### Results for crystals that contain zinc: density and volume per atom

We calculate the density and volume per atom of 15 crystals that contain zinc with PBE, using VASP 6.6.1, and collect the values in the table below.

| crystal | structure | density (g/cm³) | volume per atom (Å³) |
|---|---|---|---|
| Mg3ZnC | Pm-3m | 2.93 | 17.06 |
| ZnS7 | F-43m | 3.07 | 19.59 |
| ZnBe3Se | P31m | 3.48 | 16.34 |
| Zn2Sb | I4_1/amd | 4.20 | 33.28 |
| CdZnS2 | Pna2_1 | 4.38 | 22.94 |
| ZnGe2N2 | P6mm | 4.80 | 16.52 |
| ZnCd2Se3 | P-4m2 | 5.06 | 28.83 |
| Zn5CdTe6 | P-4m2 | 5.46 | 30.55 |
| ZnCd2Te3 | I-4m2 | 5.49 | 33.92 |
| Zn3Se2 | R-3m | 6.04 | 19.47 |
| Zn4C | P-43m | 6.08 | 14.94 |
| ZnAg2S2 | P-3m1 | 6.18 | 18.56 |
| Zn2Sn5N | I4/mmm | 6.41 | 23.92 |
| Zn3MoAs4 | Pm-3m | 6.74 | 18.23 |
| ZnCu | Cmcm | 8.06 | 13.28 |

Sorting by volume per atom leaves the density without a recognizable pattern. Mean atomic mass in u, divided by volume per atom in Å³ and multiplied by 1.6605, gives the density in g/cm³.